For 16 films with (110) faces that contain molybdenum, the mean nearest-neighbour distance and surface energy come from calculations with PET-OMAD-S in UPET 0.3.1. The table collects them.

<table>
<tr><th>crystal</th><th>crystal structure</th><th>film</th><th>mean nearest-neighbour distance (Å)</th><th>surface energy (J/m²)</th></tr>
<tr><td>ZnMoO4(110)</td><td>P2/c</td><td>3.6 Å</td><td>1.789</td><td>0.6</td></tr>
<tr><td>IrMoO5(110)</td><td>Amm2</td><td>6.8 Å</td><td>1.794</td><td>1.1</td></tr>
<tr><td>Mo6C5(110)</td><td>C2/m</td><td>4.4 Å</td><td>2.013</td><td>2.4</td></tr>
<tr><td>ReMoTe2S2(110)</td><td>Imm2</td><td>15.0 Å</td><td>2.467</td><td>0.6</td></tr>
<tr><td>W2MoSi4Ge2(110)</td><td>Imm2</td><td>9.3 Å</td><td>2.537</td><td>2.5</td></tr>
<tr><td>WMoSi4(110)</td><td>P4/mmm</td><td>6.8 Å</td><td>2.546</td><td>2.2</td></tr>
<tr><td>MoSiGe(110)</td><td>I4mm</td><td>9.2 Å</td><td>2.562</td><td>1.9</td></tr>
<tr><td>Mo(110)</td><td>bcc</td><td>8.9 Å</td><td>2.629</td><td>3.0</td></tr>
<tr><td>WMo3(110)</td><td>P4/mmm</td><td>9.0 Å</td><td>2.637</td><td>3.1</td></tr>
<tr><td>TaMo4(110)</td><td>I4/m</td><td>14.9 Å</td><td>2.645</td><td>3.3</td></tr>
<tr><td>W4Mo3(110)</td><td>I4/mmm</td><td>8.9 Å</td><td>2.646</td><td>3.3</td></tr>
<tr><td>TaWMo(110)</td><td>I4mm</td><td>9.0 Å</td><td>2.653</td><td>3.1</td></tr>
<tr><td>WMo(110)</td><td>P4/mmm</td><td>6.7 Å</td><td>2.660</td><td>3.3</td></tr>
<tr><td>Ta5W4Mo(110)</td><td>P4/mmm</td><td>9.1 Å</td><td>2.717</td><td>3.1</td></tr>
<tr><td>NbMo(110)</td><td>CsCl type</td><td>13.6 Å</td><td>2.718</td><td>2.7</td></tr>
<tr><td>TaMo(110)</td><td>CsCl type</td><td>13.6 Å</td><td>2.724</td><td>2.9</td></tr>
</table>

Of the crystals in the table, 7 contain tungsten. They average 2.9 J/m² in surface energy. The remaining crystals average 2.1 J/m². In general, a higher surface energy goes with a larger mean nearest-neighbour distance. TaMo4(110) and TaMo(110) go against this. TaMo4(110) has a higher surface energy (3.3 J/m² against 2.9 J/m²), yet its mean nearest-neighbour distance is smaller (2.645 Å against 2.724 Å). WMo3(110) and NbMo(110) also break the trend. WMo3(110) has the higher surface energy (3.1 J/m² against 2.7 J/m²), but its mean nearest-neighbour distance is smaller (2.637 Å against 2.718 Å).